## Crystals of space group Imm2 and their calculated maximum zone-centre phonon frequency without LO shift and Debye temperature

Listed below are the maximum zone-centre phonon frequency without LO shift and Debye temperature of 10 crystals of space group Imm2. The numbers come from calculations with EAM as the method and LAMMPS as the code.

| crystal | max. phonon at Γ, no LO shift (cm⁻¹) | elastic Debye temperature (K) |
|---|---|---|
| FeCoPt | 254.76 | 266.2 |
| TiTaMo2 | 280.18 | 369.4 |
| Co2NiCu | 309.29 | 410.1 |
| CoNiCu | 266.05 | 420.2 |
| Ni3Pd | 289.57 | 348.7 |
| CoPdPt | 225.65 | 308.9 |
| CoNiCu2 | 298.43 | 393.9 |
| FeNiPt | 258.85 | 270.7 |
| CoNiPt | 259.49 | 291.0 |
| CoCu3Pt3 | 250.84 | 248.4 |

The maximum zone-centre phonon frequency without LO shift spans from 225.65 cm⁻¹ for CoPdPt to 309.29 cm⁻¹ for Co2NiCu. In most pairs of crystals, the one with the higher maximum zone-centre phonon frequency without LO shift also has the higher Debye temperature. The maximum zone-centre phonon frequency without LO shift of FeCoPt is higher than that of CoPdPt, 254.76 cm⁻¹ compared with 225.65 cm⁻¹, and still its Debye temperature is lower: 266.2 K for FeCoPt, 308.9 K for CoPdPt. A further exception is Ni3Pd: its maximum zone-centre phonon frequency without LO shift of 289.57 cm⁻¹ is higher than that of CoNiCu (266.05 cm⁻¹), yet its Debye temperature of 348.7 K is lower than that of CoNiCu, which is 420.2 K. Averaged over the 5 crystals that contain platinum, the maximum zone-centre phonon frequency without LO shift is 249.92 cm⁻¹, and over the remaining ones it is 288.70 cm⁻¹.